# Crystals that contain oxygen and their calculated density, effective electron mass, mean nearest-neighbour distance and effective hole mass

The following data cover 16 crystals that contain oxygen. For each crystal they give the density, effective electron mass, mean nearest-neighbour distance and effective hole mass, calculated with PBE in VASP 6.6.1.

```
crystal	structure	density (g/cm³)	electron mass (mₑ)	mean nearest-neighbour distance (Å)	hole mass (mₑ)
HfSnPb2O6	P4mm	9.3	0.4	2.1625	0.717
SiPbO3	cubic perovskite	8.9	0.3	2.0287	0.499
LuGaO3	P6_3/mmc	7.8	0.3	2.0111	1.178
Lu4Al3GaO12	R3	7.7	0.4	2.0055	1.671
HgSbAsO6	P312	7.0	0.2	1.9558	1.010
MgZn5O6	P-3m1	6.1	0.2	2.1568	1.131
LaScO3	I4/mcm	5.7	0.9	2.1618	0.800
Li2GeTeO6	R3	5.3	0.5	1.9284	2.143
LaSc2FeO6	R32	4.9	1.7	2.0209	1.256
Sc3Zn2InO8	Cm	4.7	0.3	2.0453	1.047
MgSnO3	R3m	4.6	0.2	2.0113	1.490
Mg8ZnCdO10	R-3m	4.4	0.6	2.1413	1.511
Zr2Si2SO7	Cm	4.2	1.9	1.7606	1.669
NbVO5	Pmc2_1	3.3	1.2	1.7838	3.661
Na2SeO	P31m	2.9	0.4	2.1135	2.190
ZrSi2GeO8	R3m	2.3	0.7	1.6595	1.880
```

Of the crystals listed, NbVO5 has the largest effective hole mass, at 3.661 mₑ. The smallest effective hole mass belongs to SiPbO3, at 0.499 mₑ. Where the effective hole mass is larger, the density is usually lower. One exception concerns Lu4Al3GaO12 and Sc3Zn2InO8. Of the two, Lu4Al3GaO12 has the larger effective hole mass, at 1.671 mₑ compared with 1.047 mₑ. Its density of 7.7 g/cm³ is nevertheless higher than the 4.7 g/cm³ found for Sc3Zn2InO8. The comparison of LuGaO3 with LaScO3 gives a further counterexample. Although LuGaO3 has a larger effective hole mass than LaScO3 (1.178 mₑ against 0.800 mₑ), its density is higher (7.8 g/cm³ against 5.7 g/cm³).